Silicon vacancies: maximum shift of a host atom and outward shift of the neighbours

In this experiment 9 silicon vacancies were calculated with r2SCAN in the unnamed plane-wave code, and their maximum shift of a host atom and outward shift of the neighbours are set out below.

| crystal | crystal structure | defect | max. shift of a host atom (Å) | mean outward shift of neighbours (Å) |
|---|---|---|---|---|
| TiSiC2 | R3m | Si vacancy (site 2 of 4), cell of 47 atoms | 1.7 | 1.280 |
| Zn2SiO4 | I-42d | Si vacancy, cell of 27 atoms | 0.4 | 0.208 |
| Co3PdSi8 | Cmmm | Si vacancy (next to 4 Co and 6 Si), cell of 23 atoms | 0.1 | 0.002 |
| Si9C | R3m | Si vacancy (site 3 of 9), cell of 39 atoms | 0.3 | -0.024 |
| SnSiO4 | C222_1 | Si vacancy, cell of 23 atoms | 1.0 | -0.293 |
| Si2Te | – | Si vacancy (next to 2 Si and 2 Te), sheet, cell of 23 atoms | 1.6 | -0.344 |
| Si15Ge | Cm | Si vacancy (site 7 of 15), cell of 47 atoms | 1.9 | -0.517 |
| Si2Ge3Sn | P3m1 | Si vacancy (site 2 of 4), cell of 47 atoms | 2.1 | -0.569 |
| Si3Ge | P3m1 | Si vacancy (next to 4 Si), cell of 71 atoms | 2.3 | -0.598 |

No crystal in the table exceeds the Si vacancy in TiSiC2 in outward shift of the neighbours (1.280 Å), and none falls below the Si vacancy in Si3Ge (-0.598 Å). On the whole, the maximum shift of a host atom is smaller where the outward shift of the neighbours is larger. The Si vacancy in TiSiC2 and the Si vacancy in Si9C do not fit the pattern. With 1.280 Å, the Si vacancy in TiSiC2 has a larger outward shift of the neighbours than the Si vacancy in Si9C with -0.024 Å, yet the maximum shift of a host atom of the Si vacancy in TiSiC2 (1.7 Å) is larger than that of the Si vacancy in Si9C (0.3 Å). Dividing the table by whether the crystals contain germanium gives a mean outward shift of the neighbours of -0.561 Å for the 3 that do and 0.138 Å for those that do not.